This table holds calculated values for 11 crystals that contain zirconium. It gives their Debye temperature, elastic constant C44 and maximum zone-centre phonon frequency without LO shift. PBEsol in VASP was used.

```
crystal	elastic Debye temperature (K)	C44 (GPa)	max. phonon at Γ, no LO shift (cm⁻¹)
ZrTaC2 (R-3m)	641	232.8	694.72
Zr3C2N (I4/mmm)	729	167.2	587.50
ZrSi4C5 (I-4)	747	124.4	798.28
Th2ZrO6 (P-3m1)	458	122.1	593.46
SrZrN2 (R-3m)	598	107.8	586.41
ZrNbC2 (P-3m1)	639	96.0	615.71
ZrOs2 (P6_3/mmc)	326	81.1	242.06
ZrZnCu2 (Heusler)	327	64.5	223.90
ZrCuSn2 (P4/nmm)	301	50.2	206.12
Zr2TaP3 (I4/mmm)	438	47.9	373.55
Ce2ZrS6 (P-3m1)	273	33.5	293.02
```

The Debye temperature and the maximum zone-centre phonon frequency without LO shift tend to rise together. A higher Debye temperature mostly goes with a higher maximum zone-centre phonon frequency without LO shift. The tendency does not hold for Zr3C2N and ZrNbC2. The Debye temperature of Zr3C2N is higher (729 K, against 639 K for ZrNbC2). Its maximum zone-centre phonon frequency without LO shift is lower (587.50 cm⁻¹, against 615.71 cm⁻¹). The maximum zone-centre phonon frequency without LO shift ranges from 206.12 cm⁻¹ for ZrCuSn2 to 798.28 cm⁻¹ for ZrSi4C5. Split the table into the 4 crystals that contain carbon and the rest. The mean maximum zone-centre phonon frequency without LO shift is 674.05 cm⁻¹ for the first group and 359.79 cm⁻¹ for the second.